Using WC in SIESTA, I worked out the band gap, mean nearest-neighbour distance and density for 17 crystals of three elements, and these calculated values make up the table below. Unlike the other columns, the mean atomic mass comes straight from the formula rather than from the calculations.

```
crystal            band gap (eV)  mean nearest-neighbour distance (Å)  mean atomic mass (u)  density (g/cm³)
BaInBi (P6_3/mmc)          0.000                                 3.31                153.71            6.961
HgCdSe2 (P-4m2)            0.000                                 2.66                117.74            6.679
In4CuPd (I422)             0.000                                 2.79                104.87            8.789
Mg5Cd3Te8 (P222)           1.767                                 2.79                 92.47            4.571
ZnHgS2 (P-4m2)             0.631                                 2.41                 82.52            6.048
CdAuP3 (C2/m)              0.000                                 2.33                 80.46            6.720
GaSb2P3 (P-6m2)            0.000                                 2.63                 67.69            4.465
Zr2V3Mn (R-3m)             0.000                                 2.62                 65.04            6.947
BiFeO3 (R3c)               0.924                                 2.02                 62.56            8.570
GaInN2 (R-3m)              0.335                                 2.21                 53.14            7.841
Sc2HfO5 (Cmc2_1)           4.607                                 2.03                 43.55            5.444
RbBrO3 (R3m)               3.209                                 1.96                 42.67            4.191
Zr2NbO6 (P-3m1)            0.000                                 2.17                 41.26            6.418
NaAlGe (P4/nmm)            0.000                                 2.79                 40.87            3.184
ZnCO3 (R-3c)               3.757                                 1.46                 25.08            4.476
MgTiO3 (R-3)               3.609                                 1.91                 24.03            3.863
NaCO2 (P2_1/c)             3.276                                 1.54                 16.75            2.341
```

Crystals whose mean atomic mass is higher mostly turn out to have a larger mean nearest-neighbour distance as well. CdAuP3 goes against this. Its mean atomic mass is higher than that of NaAlGe (80.46 u against 40.87 u), yet its mean nearest-neighbour distance is smaller (2.33 Å against 2.79 Å).

As is usual for WC, the band gaps obtained are likely to be smaller than measured ones.